**Crystals of four elements: maximum atomic spin moments**

Using WC in FLEUR MaX-R8.1, we obtain the maximum atomic spin moments of 11 crystals of four elements. The table below lists the results. The calculations start from crystal structures relaxed with PBE. The mean atomic mass is given by the formula and is not a calculated result.

```
crystal,structure,mean atomic mass (u),max. spin moment of an atom (μB)
TiNbV2O8,Cmm2,31,1.2
Rb2KCrF6,Fm-3m,38,2.6
Li2NbOsO6,R3,39,1.1
ZrHfCr2N4,P2/m,54,2.1
Ba2ZnOsO6,Fm-3m,63,1.0
MnCoNiPd,Pmm2,70,3.4
MnCo2WP2,Pmn2_1,70,2.9
FeCoNiPd,P31m,70,2.9
TaFePb2O6,Fm-3m,75,4.0
MnNiPdPt,Pmmm,104,3.6
FeNiPdPt,Pmm2,104,3.2
```

TaFePb2O6 has the largest maximum atomic spin moment in the table, 4.0 μB, and Ba2ZnOsO6 has the smallest, 1.0 μB. The table shows a general tendency for the maximum atomic spin moment to increase along with the mean atomic mass, although not in every case. Compared with Rb2KCrF6, Ba2ZnOsO6 has a higher mean atomic mass, 63 u against 38 u, but a maximum atomic spin moment that is smaller, 1.0 μB against 2.6 μB. The 4 crystals that contain palladium have a mean maximum atomic spin moment of 3.3 μB, the others a mean of 2.1 μB.